Effective hole mass, minimum direct gap, transverse speed of sound and bulk modulus across crystals that contain nitrogen

Here we collect 16 crystals that contain nitrogen. For each, the effective hole mass, minimum direct gap, transverse speed of sound and bulk modulus were calculated with PBEsol, using the unnamed plane-wave code.

```
crystal,structure,hole mass (mₑ),minimum direct gap (eV),transverse speed of sound (km/s),bulk modulus (GPa)
Al5B3N8,Pm,0.93,3.79,6.316,239.46
YAl4N5,C2/m,0.50,2.32,5.305,186.06
SiGe4SnN8,R3m,0.71,1.51,5.038,231.00
TaNbN2,Imm2,0.16,0.64,4.698,349.57
YSc2InN4,I-4m2,0.40,0.68,4.626,188.28
PNO,I2_12_12_1,2.07,5.57,4.434,49.43
Al3GaInN5,R3m,0.65,1.09,4.415,180.54
ZnSiN2,R3m,0.59,0.72,4.388,185.55
Ca3LiMgB3N6,R-3m,0.78,2.68,4.285,94.79
Al3GaIn2N6,P3m1,0.63,0.76,3.988,170.59
YScIn2N4,R-3m,0.61,1.93,3.732,183.10
Sr2SiGeN4,I-4,1.29,3.50,3.601,126.65
TiZnN2,P3m1,0.41,1.38,3.211,214.50
Y2GaN3,P3m1,2.37,1.00,2.578,123.11
Ba2ZnAsN,P2_1/m,0.27,0.60,2.070,46.71
SbNO,I2_12_12_1,2.81,1.39,1.540,20.85
```

There is a general tendency for the bulk modulus to be higher in crystals whose transverse speed of sound is higher. Compare PNO with TiZnN2. Although the transverse speed of sound of PNO (4.434 km/s) is higher than that of TiZnN2 (3.211 km/s), the bulk modulus of PNO (49.43 GPa) is lower than that of TiZnN2 (214.50 GPa). PNO and ZnSiN2 have nearly the same transverse speed of sound (4.434 km/s and 4.388 km/s), yet their values of bulk modulus differ clearly: 49.43 GPa against 185.55 GPa.